### Calculated distance to the site's neighbours and change in volume per atom for point defects in crystals that contain sulfur

The table below lists the distance to the site's neighbours and change in volume per atom of 10 point defects in crystals that contain sulfur, all calculated with optB88-vdW in CP2K.

\begin{tabular}{lrrrr}
\hline
crystal & crystal structure & defect & mean distance to neighbours (Å) & change in volume (\%) \\
\hline
Pb2SeS & R-3m & I-doped, cell of 28 atoms & 3.3788 & 2.183 \\
TaWSeS3 & P3m1 & 5.56\% Sb & 2.9421 & 2.403 \\
TaS2 & P6\_3/mmc & Te-doped, cell of 24 atoms & 2.8242 & 3.459 \\
PtSn2Se5S & P3m1 & I-doped, cell of 36 atoms & 2.8132 & 2.266 \\
TiSnS4 & P-3m1 & 25\% As & 2.6255 & 0.791 \\
TiS2 & I4\_1/amd & Sb-doped, cell of 24 atoms & 2.6254 & 4.407 \\
MoS2 & P6\_3/mmc & 6.25\% Cl & 2.5490 & 0.093 \\
HfWTe3S & P3m1 & Ta-doped, cell of 24 atoms & 2.5259 & -1.385 \\
HfS2 & CdI2 type & Ti-doped, cell of 27 atoms & 2.4694 & -1.349 \\
ReWMo2S8 & Imm2 & 6.25\% N & 2.0288 & -1.347 \\
\hline
\end{tabular}

- Broadly, the crystals with a larger distance to the site's neighbours are the ones with a larger change in volume per atom, though there are exceptions.
- A case that breaks the pattern is I-doped Pb2SeS. Its distance to the site's neighbours is larger than that of Sb-doped TiS2 (3.3788 Å vs. 2.6254 Å), and still its change in volume per atom is smaller, 2.183 % against 4.407 % for Sb-doped TiS2.
- The mean distance to the site's neighbours is 3.0447 Å among the 3 crystals that contain selenium and 2.5212 Å among the remaining ones.
- TiSnS4 with 25% As and Sb-doped TiS2 are practically tied on distance to the site's neighbours (2.6255 Å vs. 2.6254 Å), while the change in volume per atom differs clearly (0.791 % vs. 4.407 %).
- At the top end for distance to the site's neighbours is I-doped Pb2SeS with 3.3788 Å. At the bottom is ReWMo2S8 with 6.25% N with 2.0288 Å.